Table of surface energy and mean nearest-neighbour distance for films with (110) faces that contain selenium

For 11 films with (110) faces that contain selenium, the surface energy and mean nearest-neighbour distance were calculated with SevenNet-0. The program used was SevenNet 0.13.0. The table below shows the results.

| crystal | crystal structure | film | surface energy (J/m²) | mean nearest-neighbour distance (Å) |
|---|---|---|---|---|
| GaAgSe2(110) | I-42d | 4.2 Å | 0.214 | 2.418 |
| InCuSe2(110) | I-42d | 6.1 Å | 0.283 | 2.436 |
| PdSe2(110) | Pa-3 | 6.6 Å | 0.161 | 2.451 |
| InAgSe2(110) | I-42d | 4.3 Å | 0.213 | 2.570 |
| BiAsSe(110) | Pnma | 3.5 Å | 0.189 | 2.575 |
| Sb4Te3Se3(110) | C2/m | 3.5 Å | 0.256 | 2.652 |
| Sn4Pb2Te3Se3(110) | P2/m | 7.6 Å | 0.211 | 2.864 |
| In2TeSe(110) | P4/mmm | 15.3 Å | 0.073 | 2.938 |
| PbSe(110) | rock salt | 11.0 Å | 0.334 | 2.977 |
| SnPb3Te3Se(110) | P4/mmm | 6.4 Å | 0.085 | 2.984 |
| KNaSe(110) | half-Heusler | 12.9 Å | 0.213 | 3.058 |

Of all crystals in the table, KNaSe(110) has the largest mean nearest-neighbour distance and GaAgSe2(110) the smallest. There is no clear trend linking the mean nearest-neighbour distance to the surface energy in this set of crystals. Although PbSe(110) and SnPb3Te3Se(110) are almost equal in mean nearest-neighbour distance (2.977 Å, 2.984 Å), they differ clearly in surface energy (0.334 J/m², 0.085 J/m²).